Below are distance to the site's neighbours and change in volume per atom for 14 tin-doped crystals. These are calculated values, obtained with PET-MAD-S 1.6+D3(BJ) in UPET.

| crystal | crystal structure | defect | mean distance to neighbours (Å) | change in volume (%) |
|---|---|---|---|---|
| AlInCdO4 | R3m | Sn-doped, cell of 28 atoms | 2.02 | 3.143 |
| Sc2Ga3InN6 | Pm | Sn-doped, cell of 24 atoms | 2.19 | 2.431 |
| GaAlN2 | P3m1 | Sn-doped, cell of 32 atoms | 2.03 | 2.413 |
| GaInO3 | P6_3/mmc | Sn-doped, cell of 30 atoms | 2.00 | 2.305 |
| GaBP2 | R3m | Sn-doped, cell of 28 atoms | 2.41 | 1.852 |
| Al3Ga2SbAs4 | R3m | Sn-doped, cell of 30 atoms | 2.69 | 1.761 |
| GaInAs2 | R3m | Sn-doped, +0.8% biaxial strain in the (0001) plane, cell of 28 atoms | 2.66 | 0.843 |
| Sc3AlN4 | I4/mmm | Sn-doped, cell of 32 atoms | 2.22 | 0.563 |
| InAs | Pa-3 | Sn-doped, cell of 32 atoms | 2.65 | 0.465 |
| InAgSe2 | I-42d | Sn-doped, cell of 32 atoms | 2.58 | 0.363 |
| AlGaIn2As2P2 | Cm | Sn-doped, cell of 32 atoms | 2.54 | 0.190 |
| InAlSb2 | P-4m2 | Sn-doped, cell of 32 atoms | 2.70 | 0.126 |
| GaSb | zinc blende | Sn-doped, cell of 32 atoms | 2.59 | 0.018 |
| RuSb2 | Pnnm | Sn-doped, cell of 24 atoms | 2.87 | -0.018 |

Sn-doped AlInCdO4 has the largest change in volume per atom in the table, at 3.143 %. Sn-doped RuSb2 has the smallest, at -0.018 %. The change in volume per atom and the distance to the site's neighbours tend to move in opposite directions in this table. Sn-doped Al3Ga2SbAs4 and Sn-doped AlGaIn2As2P2 go against this tendency. Sn-doped Al3Ga2SbAs4 has the larger change in volume per atom of the two (1.761 % against 0.190 %). Yet its distance to the site's neighbours is larger: 2.69 Å against 2.54 Å. Sn-doped GaInAs2 and Sn-doped InAgSe2 also break the trend. The change in volume per atom is larger for Sn-doped GaInAs2: 0.843 % against 0.363 %. The distance to the site's neighbours of Sn-doped GaInAs2 is nevertheless larger than that of Sn-doped InAgSe2, at 2.66 Å against 2.58 Å.